Table of Sommerfeld coefficient and maximum lasting d-shell moment for crystals of space group I4/mmm

This table covers Sommerfeld coefficient and maximum lasting d-shell moment for 17 crystals of space group I4/mmm. The numbers come from calculations. They were run in w2dynamics with PBEsol+DMFT. The crystal structures were relaxed beforehand with r2SCAN. DMFT describes the paramagnet at 600 K.

```
crystal	Sommerfeld coefficient γ (mJ/(K²·mol of atoms))	max. lasting moment of a d shell (μB)
Pd3Sn	0.711	0.0
Al3Fe4	27.075	1.6
Ti2TaW5	2.704	0.1
Mn2Al	2.989	0.4
Nb4Sn3	2.511	0.1
NbPb2O4	1.307	0.2
Cr2Al	3.281	0.3
TaNbGe	1.378	0.1
V2Al	2.674	0.3
V2Ga	2.818	0.3
Ti2Cu3	3.944	0.4
Al4Co2AgRu	1.163	0.2
Sc2Ga4FeGe2	1.062	0.2
TaVGe	3.594	0.9
V2In	2.277	0.3
CuRh2	4.476	0.2
Ca2NbO4	1.549	0.3
```

The maximum lasting d-shell moment tends to follow the Sommerfeld coefficient. Crystals whose Sommerfeld coefficient is larger mostly have a maximum lasting d-shell moment that is larger. CuRh2 and V2Al break this trend. CuRh2 has the larger Sommerfeld coefficient of the two, 4.476 mJ/(K²·mol of atoms) against 2.674 mJ/(K²·mol of atoms). Yet its maximum lasting d-shell moment is smaller: 0.2 μB against 0.3 μB. The same kind of exception appears with Ti2TaW5 and Ca2NbO4. Ti2TaW5 has the larger Sommerfeld coefficient of the two. It has 2.704 mJ/(K²·mol of atoms), and Ca2NbO4 has 1.549 mJ/(K²·mol of atoms). The maximum lasting d-shell moment of Ti2TaW5 is nonetheless smaller. Ti2TaW5 has 0.1 μB, and Ca2NbO4 has 0.3 μB. Here the Sommerfeld coefficient goes up and down: V2Al 2.674 mJ/(K²·mol of atoms), V2Ga 2.818 mJ/(K²·mol of atoms), V2In 2.277 mJ/(K²·mol of atoms). The only change is one element, going down its group. Among these crystals, Al3Fe4 has the largest Sommerfeld coefficient. Pd3Sn has the smallest one.